On the net spin moments per atom of crystals that contain oxygen

Using VASP with r2SCAN, we computed net spin moments per atom for 14 crystals that contain oxygen. The values follow. These calculations use structures relaxed with PBE+U. Only the mean atomic mass is not a calculated quantity, as it is set by the formula.

```
crystal,net moment per atom (μB),mean atomic mass (u)
MnPb2TeO6 (I4/mmm),0.00,69.3
Rb2VAgO4 (Cmc2_1),0.00,49.2
Mg2Nb2V2O9 (P-3c1),0.00,32.0
Ba2MnMoO6 (Fm-3m),0.00,52.2
K3Mn2SbO6 (C2/m),0.00,37.1
TaCrAgO4 (P4_322),0.00,57.8
Cs3Ni2O4 (F222),0.03,64.5
Cd3CoNiO6 (R-3c),0.09,50.1
K3VB2O6 (Pnnm),0.17,23.8
SrNiSi2O6 (C2/c),0.20,29.8
Li2VMnO5 (P4/nmm),0.44,22.2
Mn2CrSO7 (P2_1),0.46,27.8
NaMnCrO4 (Pnma),0.86,27.7
SrMn3CoO8 (R-3m),0.92,33.8
```

Crystals whose net spin moment per atom is larger tend to have a lower mean atomic mass. An exception: SrMn3CoO8 has the larger net spin moment per atom (0.92 μB against 0.17 μB for K3VB2O6) but a higher mean atomic mass (33.8 u against 23.8 u). For the 7 entries that contain manganese, the mean net spin moment per atom comes to 0.38 μB, compared with 0.07 μB for the rest.